### Computed band gap and effective hole mass across crystals that contain molybdenum

Calculations with vdW-DF-C09, carried out in SIESTA, give the band gap and effective hole mass of the 8 crystals that contain molybdenum listed below. Structural relaxation had already been done with PBE+D3(BJ), and the calculations use those structures. Derived from the formula alone, the mean atomic mass is not a calculated result.

```
crystal          mean atomic mass (u)  band gap (eV)  hole mass (mₑ)
WMoSe3S (P3m1)                  91.46          0.477            0.86
WMo3SeS7 (P3m1)                 64.59          0.582            0.88
Mo2TeSe3 (P3m1)                 92.74          0.593            1.12
Mo4Se7S (P3m1)                  80.72          0.597            1.02
WMo3S8 (Pmm2)                   60.68          0.738            0.67
WMo3S8 (Imm2)                   60.68          0.758            0.69
WMo3S8 (Cm)                     60.68          0.779            0.66
WMoS4 (R3m)                     68.01          0.787            0.63
```

At one end of the range lies WMoS4, with a band gap of 0.787 eV. At the other lies WMoSe3S, with 0.477 eV. On the whole, a larger band gap goes with a smaller effective hole mass in this table. For Mo2TeSe3 and WMoSe3S the tendency does not hold. With 0.593 eV, the band gap of Mo2TeSe3 is larger than the 0.477 eV of WMoSe3S, yet its effective hole mass, 1.12 mₑ, is larger than 0.86 mₑ. The 4 crystals that contain selenium have a mean band gap of 0.562 eV, the others one of 0.766 eV. Close in band gap (0.582 eV and 0.593 eV), the crystals WMo3SeS7 and Mo2TeSe3 are far apart in effective hole mass, at 0.88 mₑ and 1.12 mₑ.